We take 9 titanium vacancies and compare their gap between filled and empty levels and maximum shift of a host atom, calculated with r2SCAN using VASP 6.6.1.

```
crystal      crystal structure                                      defect  gap between filled and empty levels (eV)  max. shift of a host atom (Å)
TiZn                 CsCl type                Ti vacancy, cell of 31 atoms                                       0.0                            0.2
TiC                zinc blende                Ti vacancy, cell of 53 atoms                                       0.0                            0.3
KLaTi2O6                P4/mmm                Ti vacancy, cell of 39 atoms                                       0.0                            0.2
SrCaTi2O6                I-42m                Ti vacancy, cell of 39 atoms                                       0.0                            0.2
HfTi3Ni4Si4              P-43m                Ti vacancy, cell of 23 atoms                                       0.0                            0.1
MgTiO3                    C2/m                Ti vacancy, cell of 29 atoms                                       0.3                            0.6
TiO2                    P2_1/c                Ti vacancy, cell of 23 atoms                                       0.4                            0.3
HfTiO4                   I-4m2                Ti vacancy, cell of 29 atoms                                       1.4                            0.8
HfTi4Pb5O15                 Cm  Ti vacancy (site 2 of 4), cell of 24 atoms                                       1.5                            1.3
```

Sort by gap between filled and empty levels and the maximum shift of a host atom mostly climbs along, though a few crystals step out of line. Take the Ti vacancy in TiO2 and the Ti vacancy in MgTiO3: the gap between filled and empty levels is larger for the Ti vacancy in TiO2 (0.4 eV against 0.3 eV), but the maximum shift of a host atom is smaller (0.3 Å against 0.6 Å). Split the table: the 3 crystals that contain hafnium average 0.7 Å in maximum shift of a host atom, the remaining ones 0.3 Å. Looking at maximum shift of a host atom, the range runs from 0.1 Å for the Ti vacancy in HfTi3Ni4Si4 up to 1.3 Å for the Ti vacancy in HfTi4Pb5O15.